## Calculated volume per atom and density of crystals of space group Fm-3m that contain boron

Below are the volume per atom and density of 6 crystals of space group Fm-3m that contain boron. All values come from SevenNet-0 calculations run in SevenNet 0.13.0.

| crystal | volume per atom (Å³) | density (g/cm³) |
|---|---|---|
| Ta2Co21B6 | 9.98 | 9.55 |
| Hf2Co21B6 | 10.16 | 9.35 |
| Zr2Co21B6 | 10.22 | 8.32 |
| Ti2Co21B6 | 9.88 | 8.10 |
| ThB12 | 8.47 | 5.46 |
| GdB12 | 8.17 | 4.49 |

There is a tendency for a higher density to come with a larger volume per atom, with some exceptions. For Ta2Co21B6 against Zr2Co21B6 it works the other way: the higher density belongs to Ta2Co21B6 (9.55 g/cm³ against 8.32 g/cm³), but the volume per atom of Ta2Co21B6 is smaller (9.98 Å³ against 10.22 Å³). Mean atomic mass over volume per atom gives the density directly. In units of u and Å³, a factor of 1.6605 turns this into g/cm³. The largest volume per atom in the table belongs to Zr2Co21B6 (10.22 Å³), and the smallest to GdB12 (8.17 Å³). Across the series Ti2Co21B6 9.88 Å³, Zr2Co21B6 10.22 Å³, Hf2Co21B6 10.16 Å³, where a single element moves down its group, the volume per atom changes direction along the way.